Computed effective electron mass and band gap for crystals of three elements

Listed below are 6 crystals of three elements with their effective electron mass and band gap, all calculated with vdW-DF-cx using SIESTA 5.4.2.

```
crystal  structure  electron mass (mₑ)  band gap (eV)
Si2SnO6       C222                 0.8          3.061
OsSnSe      Pmn2_1                 0.7          0.590
CrWO6         Amm2                 0.5          0.984
LuBO3         R-3c                 0.5          5.094
Na4Br3F      Pm-3m                 0.4          4.392
LiAlSe2        R3m                 0.2          0.761
```

In this set, the effective electron mass does not follow the band gap in any clear way. The values of band gap span from 5.094 eV for LuBO3 down to 0.590 eV for OsSnSe.